**Maximum zone-centre phonon frequency without LO shift and minimum optical phonon frequency across a set of crystals of space group P3m1 that contain nitrogen**

Using the unnamed code at the PBEsol level, we computed the maximum zone-centre phonon frequency without LO shift and minimum optical phonon frequency of 10 crystals of space group P3m1 that contain nitrogen. The table collects these results. The mean atomic mass is included for comparison. It is taken from the formula and does not depend on the calculations.

\begin{tabular}{lrrr}
\hline
crystal & max. phonon at Γ, no LO shift (cm⁻¹) & min. optical phonon at Γ (cm⁻¹) & mean atomic mass (u) \\
\hline
MgZrN2 & 663 & 153.20 & 35.9 \\
TaCr3CN3 & 750 & 148.37 & 48.9 \\
ZrTiMo2N4 & 620 & 122.69 & 48.4 \\
Ti3TaAl2N2 & 610 & 88.81 & 50.8 \\
AlGaInN3 & 755 & 87.51 & 42.3 \\
AlGaAsN & 657 & 83.24 & 46.4 \\
AlGaSbN & 613 & 41.55 & 58.1 \\
HfNbRu2N4 & 640 & 31.73 & 66.2 \\
Ga3InAs2N2 & 597 & 29.40 & 62.7 \\
AlB3As3N & 896 & -233.32 & 37.3 \\
\hline
\end{tabular}

Compare the maximum zone-centre phonon frequency without LO shift with the mean atomic mass: where the first is higher, the second is usually lower. A counterexample is found in HfNbRu2N4 and Ti3TaAl2N2: 640 cm⁻¹ against 610 cm⁻¹ in maximum zone-centre phonon frequency without LO shift, so HfNbRu2N4 has the higher maximum zone-centre phonon frequency without LO shift, but 66.2 u against 50.8 u in mean atomic mass, so its mean atomic mass is higher. The maximum zone-centre phonon frequency without LO shift ranges from 597 cm⁻¹ for Ga3InAs2N2 to 896 cm⁻¹ for AlB3As3N.

The phonon frequencies listed here include negative numbers. These should be read as imaginary frequencies, which mean that this form of the structure is not stable. Keep in mind that these calculations say nothing about whether every one of these crystals can actually be made. Some are known only from calculations.